# Calculated outward shift of the neighbours and maximum shift of a host atom of point defects in crystals that contain gallium

For 8 point defects in crystals that contain gallium, the outward shift of the neighbours and maximum shift of a host atom were calculated with CHGNet 0.3.0+D3(BJ), using the chgnet package, and are collected in the following table.

```
crystal      crystal structure                                                defect  mean outward shift of neighbours (Å)  max. shift of a host atom (Å)
GaIn3TeSe3                P3m1            In vacancy (site 2 of 3), cell of 31 atoms                                −0.723                           1.59
Ga2In2Se3S                 R3m   Ga vacancy (next to 1 In and 3 S), cell of 31 atoms                                −0.355                           0.57
AlGa4P5                   Imm2            Ga vacancy (site 2 of 2), cell of 29 atoms                                −0.376                           0.44
GaIn3As4                  Amm2  As vacancy (next to 1 Ga and 3 In), cell of 31 atoms                                −0.274                           0.39
GaIn2As3                  Imm2                   In-on-Ga antisite, cell of 30 atoms                                 0.167                           0.21
Al2Ga4P3N3                P3m1      Ga-on-P antisite (site 2 of 3), cell of 36 atoms                                 0.084                           0.20
Al2Ga3In3N8               P3m1     In-on-Ga antisite (site 2 of 3), cell of 48 atoms                                 0.165                           0.17
Ga5P4N                     R3m             P vacancy (site 3 of 4), cell of 29 atoms                                −0.056                           0.11
```

The largest maximum shift of a host atom in the table is found for the In vacancy in GaIn3TeSe3 (1.59 Å), and the smallest for the P vacancy in Ga5P4N (0.11 Å). The outward shift of the neighbours and the maximum shift of a host atom broadly run in opposite directions: the crystals with a larger outward shift of the neighbours mostly have a smaller maximum shift of a host atom. An exception is seen with the In-on-Ga antisite in GaIn2As3 and the P vacancy in Ga5P4N: the In-on-Ga antisite in GaIn2As3 has the larger outward shift of the neighbours (0.167 Å against −0.056 Å), yet its maximum shift of a host atom (0.21 Å) is larger than that of the P vacancy in Ga5P4N (0.11 Å). The mean maximum shift of a host atom is 0.16 Å among the 3 crystals that contain nitrogen and 0.64 Å among the others.